Crystals that contain tellurium: volume per atom, maximum zone-centre phonon frequency without LO shift and band gap

Calculated with PBEsol in VASP 6.6.1, the volume per atom, maximum zone-centre phonon frequency without LO shift and band gap of 10 crystals that contain tellurium are collected in the table below.

| crystal | structure | volume per atom (Å³) | max. phonon at Γ, no LO shift (cm⁻¹) | band gap (eV) |
|---|---|---|---|---|
| CdPbTeSe | R3m | 27.61 | 130.8 | 0.00 |
| BaSrMgTeO6 | F-43m | 12.87 | 746.9 | 2.27 |
| CdTe2 | Pa-3 | 30.09 | 176.7 | 0.32 |
| Pt2Te2SeS | P3m1 | 20.99 | 263.9 | 0.00 |
| GaHgTe2 | R-3m | 25.70 | 145.9 | 0.00 |
| MgCd3Te2Se2 | P3m1 | 30.93 | 271.4 | 0.48 |
| Sc2TeS2 | Immm | 24.18 | 331.4 | 0.48 |
| KScTe2 | R-3m | 31.40 | 237.2 | 0.66 |
| KNaHgTe2 | P-4m2 | 36.41 | 158.2 | 0.00 |
| HfTe2 | Fd-3m | 29.52 | 170.6 | 0.00 |

- Maximum zone-centre phonon frequency without LO shift ranges from 130.8 cm⁻¹ for CdPbTeSe to 746.9 cm⁻¹ for BaSrMgTeO6.
- The table shows a tendency for a higher maximum zone-centre phonon frequency without LO shift to go along with a larger band gap.
- One exception is Pt2Te2SeS: its maximum zone-centre phonon frequency without LO shift is higher than that of CdTe2 (263.9 cm⁻¹ against 176.7 cm⁻¹), yet its band gap is smaller (0.00 eV against 0.32 eV).

Calculations at the PBEsol level usually give band gaps smaller than those measured.